### Calculated formation energy and volume per atom for a set of crystals that contain terbium

For 16 crystals that contain terbium, the formation energy and volume per atom given here were obtained from calculations with PBE, performed in VASP.

```
crystal                formation energy (eV/atom)  volume per atom (Å³)
TbTe (WC type)                              -1.36                  31.3
Tb3Ni3As4 (I-43d)                           -0.91                  18.6
Tb2CoGe3 (P6/mmm)                           -0.67                  19.9
Tb2Ni3B6 (Cmmm)                             -0.56                  10.6
Tb3Ga2Ni6 (Im-3m)                           -0.54                  16.0
Tb5Ni2Sb (I4/mcm)                           -0.53                  24.6
TbNi3Sn2 (P-62m)                            -0.45                  17.6
Ca3Tb4Mn4Sn13 (P4/m)                        -0.38                  25.3
Tb3MnNi3 (P2_1/m)                           -0.33                  19.1
Tb4CdNi (F-43m)                             -0.30                  25.9
Tb6Y4Al3Co (P6_3/mmc)                       -0.25                  27.0
TbNi4Sb12 (Im-3)                            -0.20                  23.7
Tb2V5Co6Ni6 (R-3m)                          -0.16                  13.2
TbCoHg (Pnma)                               -0.16                  20.0
Tb2Co21C6 (Fm-3m)                            0.07                  10.1
Li2TbMn6Cu3 (Ama2)                           0.19                  15.2
```

The values of the formation energy span the interval between -1.36 eV/atom, found for TbTe, and 0.19 eV/atom, found for Li2TbMn6Cu3. In the present set, the formation energy offers no clear indication of the volume per atom. Although the formation energy of Tb3Ga2Ni6 (-0.54 eV/atom) is close to that of Tb5Ni2Sb (-0.53 eV/atom), the two crystals differ markedly in volume per atom: 16.0 Å³ against 24.6 Å³.